For 13 single layers, the mean nearest-neighbour distance and work function listed here were calculated with PBEsol, using CP2K 2026.2.

| crystal | mean nearest-neighbour distance (Å) | work function (eV) |
|---|---|---|
| TaNb2O6 | 1.9938 | 5.573 |
| AgF2 | 2.0867 | 7.130 |
| MnPSe3 | 2.3205 | 4.916 |
| MnAsS3 | 2.3278 | 4.917 |
| Ta2NiS5 | 2.3312 | 5.535 |
| NbIN | 2.3518 | 3.968 |
| Si5P | 2.3808 | 4.448 |
| TaNb2S6 | 2.4451 | 5.501 |
| Nb2MoSnS8 | 2.4505 | 5.970 |
| TiSnSe2S2 | 2.5299 | 6.148 |
| TaWSe4 | 2.5531 | 5.329 |
| WSnSe4 | 2.5830 | 5.230 |
| InSbTeSe2 | 2.8202 | 5.552 |

Between NbIN and AgF2 lies the full spread in work function, from 3.968 eV to 7.130 eV. Across these crystals, the mean nearest-neighbour distance does not follow the work function in any evident way.